Crystals that contain palladium and their mean nearest-neighbour distance and density

This page gathers mean nearest-neighbour distance and density for 17 crystals that contain palladium. None of these numbers are measured. They come from MACE-MPA-0 calculations run in MACE. Unlike the other columns, the mean atomic mass is taken from the formula and not from the calculations.

| crystal | structure | mean nearest-neighbour distance (Å) | density (g/cm³) | mean atomic mass (u) |
|---|---|---|---|---|
| CdPdO2 | P4/mmm | 2.157 | 8.241 | 63 |
| La4ZnPdO8 | C2/m | 2.166 | 6.444 | 61 |
| Ni2Pd2Si3Ge | Pm | 2.377 | 7.308 | 61 |
| NiPdGe2 | P2_1/m | 2.418 | 8.506 | 78 |
| PdIrSi2 | P2_1/m | 2.430 | 9.995 | 89 |
| Co2Ni2Pd | R-3m | 2.482 | 9.458 | 68 |
| Co5AgPd | P2_1/m | 2.488 | 9.461 | 73 |
| Pd6SiGe2 | P3 | 2.500 | 9.854 | 90 |
| Pd2Ge | Pnma | 2.501 | 10.186 | 95 |
| Co3Pd | Cu3Au type | 2.581 | 9.671 | 71 |
| SrPd2AsP | I4mm | 2.633 | 7.044 | 81 |
| Fe3Co4Pd4Pt | Pmm2 | 2.634 | 10.581 | 85 |
| Co2PdPt | C2/m | 2.644 | 12.793 | 105 |
| V4Pd5 | I4/mmm | 2.685 | 9.347 | 82 |
| Au3Pd3Ir4 | Pmmn | 2.712 | 17.859 | 168 |
| Pd3Sn4 | C2/m | 2.741 | 8.883 | 113 |
| AuPdPtSn | F-43m | 2.837 | 14.583 | 154 |

The mean nearest-neighbour distance ranges from 2.157 Å for CdPdO2 up to 2.837 Å for AuPdPtSn. If you compare pairs of crystals, the one with the larger mean nearest-neighbour distance mostly also has the higher mean atomic mass. Not every pair follows this. For Co3Pd the mean nearest-neighbour distance is 2.581 Å and the mean atomic mass is 71 u. For PdIrSi2 they are 2.430 Å and 89 u. So the larger mean nearest-neighbour distance here comes with the lower mean atomic mass. We see the same kind of exception with V4Pd5 and Pd2Ge. With 2.685 Å, V4Pd5 has a larger mean nearest-neighbour distance than Pd2Ge at 2.501 Å, but V4Pd5 has a mean atomic mass of 82 u, which is lower than the 95 u found for Pd2Ge. V4Pd5 and Au3Pd3Ir4 have nearly the same mean nearest-neighbour distance (2.685 Å and 2.712 Å), but their mean atomic mass differs clearly: 82 u against 168 u.